# Worked example: formation energy, minimum direct gap and effective electron mass for crystals of four elements

Below are 8 crystals of four elements. Their formation energy, minimum direct gap and effective electron mass were computed at the PBEsol level with Quantum ESPRESSO 7.5.

```
crystal,structure,formation energy (eV/atom),minimum direct gap (eV),electron mass (mₑ)
ZnInPS,R3m,-0.4523,0.703,0.1
Zn2AlCuS4,I-42m,-0.8312,1.670,0.2
CsSnI2Br,Pmmm,-1.1733,1.488,0.2
CaLiGaP2,I-4m2,-0.7293,0.711,0.3
TaNb3Ga4O16,C2,-2.4364,3.295,1.1
Sr2VGaO6,Fm-3m,-2.6463,1.599,1.5
TiCdH2O4,Pm,-1.8685,2.591,1.6
Y2GaAsN4,Pm,-0.7615,0.853,2.5
```

Compare any two crystals in the table. In most cases, the one with the larger minimum direct gap has the lower formation energy. An exception to the trend: TiCdH2O4 has a larger minimum direct gap than Sr2VGaO6 (2.591 eV against 1.599 eV), but a higher formation energy (-1.8685 eV/atom against -2.6463 eV/atom). For ZnInPS the formation energy is -0.4523 eV/atom, the highest value in the table. For Sr2VGaO6 it is -2.6463 eV/atom, the lowest value. Of the crystals in the table, 3 contain oxygen. Their average formation energy is -2.3171 eV/atom. For the remaining crystals the average is -0.7895 eV/atom. The calculations describe the crystals, but not whether they can be made. Some of these crystals have never existed outside of calculations.